Crystals that contain boron: volume per atom, band gap and density

Here the volume per atom, band gap and density of 6 crystals that contain boron are shown. Each value was calculated in ABINIT, with revPBE as the method.

\begin{tabular}{lrrrr}
\hline
crystal & structure & volume per atom (Å³) & band gap (eV) & density (g/cm³) \\
\hline
AlB3N4 & P-43m & 7.1 & 3.70 & 3.378 \\
Al3BN4 & P-43m & 9.4 & 3.41 & 3.255 \\
AlBN2 & P-4m2 & 8.2 & 3.13 & 3.322 \\
BP & zinc blende & 11.8 & 1.30 & 2.941 \\
B2PN & R3m & 8.9 & 0.43 & 3.105 \\
BN & zinc blende & 6.0 & 4.59 & 3.457 \\
\hline
\end{tabular}

The smallest volume per atom in this set, 6.0 Å³, belongs to BN, and the largest volume per atom, 11.8 Å³, belongs to BP. A higher density mostly goes with a smaller volume per atom in this table, but not in every case. Not all crystals follow the trend, as Al3BN4 and B2PN show. The density is higher for Al3BN4 (3.255 g/cm³ versus 3.105 g/cm³), but the volume per atom of Al3BN4, 9.4 Å³, is larger than that of B2PN, 8.9 Å³. Although Al3BN4 has the larger volume per atom, it is the denser of the two. This is explained by the heavier atoms of Al3BN4: the mean atomic mass is 18.5 u, compared with 16.7 u for B2PN.

Measured volumes are usually slightly smaller than those from revPBE, which means that the calculated densities are slightly too low.